Calculated minimum direct gaps for crystals of space group R3m

Calculations with LDA in GPAW were carried out for 8 crystals of space group R3m, and the resulting minimum direct gaps are collected in the table. Prior to these calculations, the geometries were relaxed using another method, r2SCAN. The mean atomic mass in the table is not a result of the calculations but follows directly from the formula.

```
crystal          mean atomic mass (u)  minimum direct gap (eV)
MgZnTe2                          86.2                     1.17
Ga2O3                            37.5                     1.89
Al2O3                            20.4                     4.22
Cs3RbLi2In2I12                  112.5                     0.93
In2O3                            55.5                     0.88
KSiAsO                           39.5                     0.47
Cs3RbLi2In2Cl12                  57.7                     3.12
RbYBr2Cl2                        67.5                     3.96
```

- The values of mean atomic mass show no clear dependence on minimum direct gap here.
- A steady decrease in minimum direct gap is seen when one element is replaced by the next one down its group: Al2O3 4.22 eV, Ga2O3 1.89 eV, In2O3 0.88 eV.
- Of all entries, Al2O3 has the largest minimum direct gap, at 4.22 eV, while KSiAsO has the smallest minimum direct gap, at 0.47 eV.